# Computed values of substitution energy, distance to the site's neighbours and change in volume per atom for gallium-doped crystals

This table gives calculated values of the substitution energy, distance to the site's neighbours and change in volume per atom for 12 gallium-doped crystals, with every calculation done in SevenNet 0.13.0 at the SevenNet-0 level.

| crystal | crystal structure | defect | substitution energy (eV) | mean distance to neighbours (Å) | change in volume (%) |
|---|---|---|---|---|---|
| Na2CdSiO4 | C222_1 | Ga-doped, cell of 32 atoms | 5.1 | 1.87 | 1.96 |
| C | diamond | Ga-doped, +0.5% biaxial strain in the (111) plane, cell of 32 atoms | 5.0 | 1.88 | 1.81 |
| ScAlO3 | R32 | Ga-doped, cell of 40 atoms | 2.8 | 2.04 | 0.84 |
| GeSn3O8 | Immm | Ga-doped, cell of 24 atoms | 1.0 | 2.03 | -1.69 |
| Si2GeN4 | Pm | Ga-doped, cell of 28 atoms | 0.6 | 1.88 | 0.86 |
| Cr2AlB2 | Cmmm | Ga-doped, +1% biaxial strain in the (100) plane, cell of 25 atoms | 0.6 | 2.29 | -0.01 |
| MgZn2CdS4 | R3m | Ga-doped, cell of 32 atoms | 0.3 | 2.37 | 0.13 |
| Si7Ge | P-43m | Ga-doped, cell of 32 atoms | 0.1 | 2.43 | 0.18 |
| Si3GeSnC3 | P3m1 | Ga-doped, cell of 32 atoms | 0.1 | 2.41 | -0.67 |
| TiTaAl2 | P4/mmm | Ga-doped, cell of 32 atoms | 0.0 | 2.84 | -0.17 |
| Si3Sn | P-4m2 | Ga-doped, cell of 32 atoms | -0.3 | 2.44 | -1.11 |
| FeNi3 | I4/mmm | Ga-doped, cell of 32 atoms | -0.7 | 2.52 | 0.42 |

- At 2.84 Å, the distance to the site's neighbours of Ga-doped TiTaAl2 is the largest in the table, whereas Ga-doped Na2CdSiO4 has the smallest distance to the site's neighbours, with 1.87 Å.
- In most cases, the crystals with a larger distance to the site's neighbours are the ones whose substitution energy is lower, so the two properties tend to change in opposite directions.
- One exception can be seen when comparing Ga-doped ScAlO3 with Ga-doped Si2GeN4. Although Ga-doped ScAlO3 has the larger distance to the site's neighbours (2.04 Å against 1.88 Å), its substitution energy of 2.8 eV is higher than that of Ga-doped Si2GeN4, which is 0.6 eV.
- If the table is split into the 3 crystals that contain oxygen and the others, the mean distance to the site's neighbours is 1.98 Å for the first group and 2.34 Å for the second.
- Although the distance to the site's neighbours of Ga-doped Na2CdSiO4 (1.87 Å) is almost equal to that of Ga-doped Si2GeN4 (1.88 Å), the two crystals differ clearly in substitution energy, with 5.1 eV and 0.6 eV.

All defects considered here are neutral, and their energies refer to atoms exchanged with the pure elements.